Computed values of band gaps, crystals that contain thallium

Listed below are the band gaps of 6 crystals that contain thallium, as calculated with RPBE in Elk. For the geometry, we used structures that had already been relaxed with PBEsol. The mean atomic mass is taken from the formula of each crystal rather than from the calculations.

```
crystal            band gap (eV)  mean atomic mass (u)
Cr4GaTlC2 (P-6m2)          0.000                 63.26
AlTlO2 (Fd-3m)             2.331                 65.84
Ti3TlC (Pm-3m)             0.000                 72.00
TlCl (CsCl type)           2.072                119.91
TlBr (CsCl type)           1.845                142.14
TlI (CsCl type)            1.545                165.64
```

Knowing the band gap of a crystal here does not tell you much about its mean atomic mass. The series TlCl 2.072 eV, TlBr 1.845 eV, TlI 1.545 eV shows a steady drop in the band gap as the element moves down the group.